### Computed values for crystals of two elements: band gaps

This table gives calculated values of the band gaps for 17 crystals of two elements. The calculations were carried out with HSE06@PBE in GPAW 26.7.0. The atomic positions and cell shapes were optimized in advance with another method, rev-vdW-DF2. The mean atomic mass is derived from the composition given by the formula, not from any calculation.

| crystal | structure | mean atomic mass (u) | band gap (eV) |
|---|---|---|---|
| LiF | I4/mmm | 12.97 | 9.07 |
| LiCl | I4/mmm | 21.20 | 6.96 |
| MgS | rock salt | 28.18 | 3.86 |
| MoO3 | Pnma | 35.99 | 3.35 |
| GeF2 | Pnma | 36.88 | 5.24 |
| GeF2 | P2_12_12_1 | 36.88 | 5.17 |
| BAs | zinc blende | 42.87 | 1.84 |
| Sb2O3 | Pccn | 58.30 | 2.84 |
| PbF2 | Pnma | 81.73 | 5.48 |
| PbO | P4/nmm | 111.60 | 2.01 |
| TlF | Pbcm | 111.69 | 3.76 |
| PbBr2 | R-3m | 122.34 | 3.35 |
| PbBr2 | Cmce | 122.34 | 3.27 |
| PbBr2 | Pnma | 122.34 | 3.29 |
| HgI2 | P4_2/nmc | 151.46 | 1.94 |
| TlI | Cmcm | 165.64 | 2.53 |
| BiI | C2/m | 167.94 | 0.95 |

The mean atomic mass and the band gap tend to move in opposite directions: most crystals with a higher mean atomic mass have a smaller band gap. A case that does not fit is that of PbBr2 (R-3m) and BAs. The mean atomic mass is 122.34 u for PbBr2 (R-3m) and 42.87 u for BAs, and the band gap is 3.35 eV and 1.84 eV, so the crystal with the higher mean atomic mass here has the larger band gap. Likewise, PbF2 has a higher mean atomic mass than MoO3 (81.73 u and 35.99 u, respectively), and yet its band gap is larger, with 5.48 eV compared with 3.35 eV.